The change in volume per atom and distance to the site's neighbours below are computed values. We got them with PET-OMat-S in UPET 0.3.1, for 13 point defects in crystals that contain arsenic.

```
crystal      crystal structure                                            defect  change in volume (%)  mean distance to neighbours (Å)
In3AsP2                     Cm                                          16.7% Ru                 −5.94                             2.33
Ag3AsO4                  P-43n                        Si-doped, cell of 32 atoms                 −2.36                             1.66
BeSiAs2                  I-42d                         S-doped, cell of 32 atoms                 −0.77                             2.31
InBAsP                    P3m1                        Ge-doped, cell of 36 atoms                 −0.70                             2.23
Ga5As2PN2                   Cm                                            10% Si                 −0.60                             1.78
NaLiSn4As4                P2/m                        In-doped, cell of 30 atoms                 −0.17                             2.72
Al3In5As4P4                 Cm                        Cd-doped, cell of 32 atoms                 −0.16                             2.60
AlGa2As3                  P3m1                        Si-doped, cell of 36 atoms                 −0.10                             2.44
Al2SbAs                  P-4m2                        Sn-doped, cell of 32 atoms                  0.38                             2.63
In4Sb3As                 P-43m                        Sn-doped, cell of 32 atoms                  0.52                             2.85
SrMg2As2                 P-3m1  16.7% In, −3% biaxial strain in the (0001) plane                  1.57                             2.74
CdGeAs2                  I-42d                        Bi-doped, cell of 40 atoms                  2.15                             2.79
In6AsP5                   C222                                            20% Ge                  2.68                             2.66
```

Put the distance to the site's neighbours next to the change in volume per atom. Mostly, when one goes up, so does the other. The trend isn't perfect. Compare In3AsP2 with 16.7% Ru with Ga5As2PN2 with 10% Si. Distance to the site's neighbours: 2.33 Å and 1.78 Å. Change in volume per atom: −5.94 % and −0.60 %. So In3AsP2 with 16.7% Ru has the larger distance to the site's neighbours, but its change in volume per atom is smaller.

Here's a pair worth a look. Distance to the site's neighbours: 2.33 Å for In3AsP2 with 16.7% Ru, 2.31 Å for S-doped BeSiAs2. Close. Change in volume per atom: −5.94 % and −0.77 %. Not close. The distance to the site's neighbours runs from 1.66 Å for Si-doped Ag3AsO4 up to 2.85 Å for Sn-doped In4Sb3As.